## Work function and density of states near the Fermi level for a set of films with (100) faces

Here we collect calculated values of the work function and density of states near the Fermi level for 15 films with (100) faces. Every value comes from r2SCAN calculations run in the unnamed plane-wave code. Structural relaxation was carried out earlier with PBE and not repeated for these calculations.

```
crystal           crystal structure    film  work function (eV)  DOS within 0.2 eV of the Fermi level (states/eV per atom)
Ni3IrSi2Ge2(100)               I4mm   9.3 Å                 4.9                                                       0.39
WMoC(100)                     I-4m2   8.6 Å                 4.3                                                       0.55
W2MoSi6(100)                   Fmmm   4.6 Å                 4.6                                                       0.48
SrZrGa2Ag2(100)                Imm2   6.4 Å                 3.3                                                       0.74
NiGe(100)                      Pnma  10.8 Å                 4.8                                                       0.43
TiVCo2Si2(100)               Pmn2_1   3.6 Å                 4.6                                                       0.97
NiPdGe2(100)                 Pmn2_1   7.1 Å                 4.6                                                       0.46
Ti2SeS(100)                    Imm2   5.0 Å                 3.9                                                       0.78
Co2NiSi6(100)                  Immm   3.8 Å                 4.8                                                       0.49
HfWO4(100)                      P-1  15.0 Å                 3.4                                                       0.22
Zr3Ta2C5(100)                  R-3m   8.4 Å                 4.7                                                       0.45
Cu3Se2(100)                 P-42_1m  12.8 Å                 5.6                                                       0.72
AlCu(100)                      C2/m  10.9 Å                 4.1                                                       0.29
TaWSi2Ge2(100)                 C2/m   8.2 Å                 4.4                                                       0.63
Hf4CdPd(100)                   C2/m  17.8 Å                 4.0                                                       1.00
```

In this table there is no clear relation between the work function and the density of states near the Fermi level. For the work function, the extremes are Cu3Se2(100) (5.6 eV) and SrZrGa2Ag2(100) (3.3 eV), the former being the largest and the latter the smallest.